Here are 8 crystals that contain fluorine, each with its elastic constant C13, volume per atom, transverse speed of sound and bulk modulus. The numbers come from calculations with CHGNet 0.3.0, run in the chgnet package.

\begin{tabular}{lrrrr}
\hline
crystal & C13 (GPa) & volume per atom (Å³) & transverse speed of sound (km/s) & bulk modulus (GPa) \\
\hline
Cs2SnF6 (P-3m1) & 14.31 & 21.095 & 1.287 & 19.8 \\
Ba2Fe2Se2OF2 (I4/mmm) & 38.28 & 20.074 & 1.764 & 50.6 \\
ZnSnPF (P4/mmm) & 40.93 & 19.127 & 1.973 & 74.4 \\
Tl2SnF6 (P-3m1) & 14.05 & 18.680 & 1.091 & 20.1 \\
Rb2SnF6 (P-3m1) & 12.00 & 18.522 & 1.439 & 18.7 \\
CuSnPF (P4/mmm) & 50.95 & 18.155 & 1.649 & 70.7 \\
MnIn2F4 (I4/mmm) & 39.73 & 17.674 & 1.366 & 36.3 \\
K2SnF6 (P-3m1) & 12.30 & 16.812 & 1.298 & 19.8 \\
\hline
\end{tabular}

At the top of the elastic constant C13 scale sits CuSnPF, with 50.95 GPa. At the bottom sits Rb2SnF6, with 12.00 GPa. The bulk modulus and the elastic constant C13 mostly move together. A higher bulk modulus usually comes with a higher elastic constant C13. Ba2Fe2Se2OF2 and MnIn2F4 break the pattern. The bulk modulus of Ba2Fe2Se2OF2, 50.6 GPa, is higher than the 36.3 GPa of MnIn2F4. Even so, its elastic constant C13 is lower: 38.28 GPa against 39.73 GPa.